Calculations with PBEsol in VASP gave the longitudinal speed of sound, Poisson's ratio and electronic permittivity of 8 crystals of space group C2/m, which are listed in the table. The mean atomic mass in the table was not a result of the calculations but followed from the formula.

\begin{tabular}{lrrrr}
\hline
crystal & longitudinal speed of sound (km/s) & Poisson's ratio & mean atomic mass (u) & electronic relative permittivity \\
\hline
Y2Hf2O7 & 4.98 & 0.376 & 59 & 3.67 \\
AlInO3 & 6.76 & 0.314 & 38 & 3.70 \\
HfGeO4 & 5.40 & 0.397 & 53 & 3.96 \\
MgTa2O6 & 5.02 & 0.323 & 54 & 4.18 \\
Nb2O5 & 5.08 & 0.334 & 38 & 4.30 \\
Al2InCu3O6 & 6.63 & 0.325 & 38 & 5.55 \\
Na2LiRh3O6 & 5.92 & 0.283 & 38 & 6.94 \\
Y2ScGaN4 & 7.18 & 0.282 & 44 & 10.19 \\
\hline
\end{tabular}

Of all entries, HfGeO4 had the highest Poisson's ratio, at 0.397, and Y2ScGaN4 the lowest, at 0.282. A higher longitudinal speed of sound tended to go with a lower Poisson's ratio in this table. HfGeO4 and MgTa2O6 did not fit this. The longitudinal speed of sound of HfGeO4 was higher (5.40 km/s against 5.02 km/s), but its Poisson's ratio, 0.397, was higher than the 0.323 of MgTa2O6.